The table lists the calculated minimum direct gap, volume per atom and density of 6 crystals of space group P3m1, obtained at the rev-vdW-DF2 level with VASP 6.6.1. The average atomic mass came from the formula alone, not from the calculations.

| crystal | minimum direct gap (eV) | volume per atom (Å³) | mean atomic mass (u) | density (g/cm³) |
|---|---|---|---|---|
| Ca3SiSe | 0.770 | 28.0 | 45.46 | 2.695 |
| Al4TeSe2S | 1.194 | 25.8 | 53.19 | 3.425 |
| Sn5Se7S3 | 0.783 | 25.3 | 82.84 | 5.441 |
| GeS | 1.424 | 23.4 | 52.34 | 3.717 |
| Hf3Se2S4 | 1.302 | 22.9 | 91.29 | 6.621 |
| W3MoSe3S5 | 1.181 | 18.9 | 87.06 | 7.647 |

No crystal in the table exceeded the volume per atom of Ca3SiSe, which came to 28.0 Å³, and none fell below the 18.9 Å³ of W3MoSe3S5. The density and the volume per atom tended to move in opposite directions in this table. The tendency did not hold for Sn5Se7S3 and GeS. Although Sn5Se7S3 had the higher density, 5.441 g/cm³ against 3.717 g/cm³, its volume per atom was larger (25.3 Å³ against 23.4 Å³). The higher density of Sn5Se7S3 came entirely from the weight of its atoms. They averaged 82.84 u, while those of GeS averaged 52.34 u. That difference outweighed the larger volume per atom of Sn5Se7S3, because density is mean atomic mass divided by volume per atom.